**Computed band gaps for crystals of space group P3m1 that contain sulfur**

For this table we took 15 crystals of space group P3m1 that contain sulfur and ran r2SCAN+rVV10 calculations in VASP to get their band gaps. The geometries came from an earlier relaxation with PBE+D3(BJ). The mean atomic mass in the table was not a calculated result. It followed directly from the formula.

| crystal | mean atomic mass (u) | band gap (eV) |
|---|---|---|
| TiW2MoS8 | 64.0 | 0.00 |
| TiSnTeSeS2 | 72.9 | 0.00 |
| NbSnSe2S2 | 72.3 | 0.00 |
| PtReSeS3 | 92.7 | 0.00 |
| Hf2TaSe3S3 | 96.8 | 0.00 |
| Hf5Se4S6 | 93.4 | 0.45 |
| Ga4TeSe2S | 74.6 | 0.94 |
| Hf2Te2SeS | 120.5 | 0.00 |
| ZrSnSe2S2 | 72.0 | 0.83 |
| ZrSnSe3S | 79.8 | 0.65 |
| ZrWSe2S2 | 82.9 | 0.00 |
| HfSnSe3S | 94.4 | 0.77 |
| HfGeSn3Se5S5 | 77.5 | 0.34 |
| Ga6In2Se5S3 | 71.2 | 1.16 |
| TiSnSe3S | 72.6 | 0.22 |

The mean atomic masses and band gaps in the table did not line up in any clear way. In the series TiSnSe3S 0.22 eV, ZrSnSe3S 0.65 eV, HfSnSe3S 0.77 eV, where only one element changed down a group, the band gap went up each time. Calculations of this sort did not show which of these crystals can be made, and some of them have only ever existed on paper.